## Calculated band gap and effective hole mass of crystals that contain oxygen

The table lists the band gap and effective hole mass of 7 crystals that contain oxygen, calculated with optB88-vdW in VASP. The geometries come from an earlier relaxation with r2SCAN. The column of mean atomic mass follows from the chemical formula and was not calculated.

| crystal | mean atomic mass (u) | band gap (eV) | hole mass (mₑ) |
|---|---|---|---|
| ScPb2SbO6 (P4/mmm) | 67.71 | 2.36 | 0.6 |
| Y2TaNbO8 (P2) | 48.30 | 3.56 | 1.8 |
| TaNb2AsO10 (Amm2) | 42.98 | 2.99 | 2.0 |
| CuRhO2 (R-3m) | 49.61 | 0.78 | 2.1 |
| ScAl2InO6 (Cm) | 30.97 | 2.76 | 2.2 |
| TiSiO4 (C2) | 23.32 | 3.62 | 2.2 |
| K3NaW2O6 (P-3) | 50.33 | 2.09 | 3.0 |

A larger band gap is, for the most part, accompanied by a lower mean atomic mass. ScPb2SbO6 and CuRhO2 depart from this pattern. The band gap is larger for ScPb2SbO6 (2.36 eV) than for CuRhO2 (0.78 eV), yet the mean atomic mass of ScPb2SbO6, at 67.71 u, is higher than the 49.61 u found for CuRhO2. No crystal here exceeds TiSiO4 in band gap, and none falls below CuRhO2. Similar band gaps, 3.56 eV and 3.62 eV, go with clearly different mean atomic masses in Y2TaNbO8 and TiSiO4: 48.30 u and 23.32 u.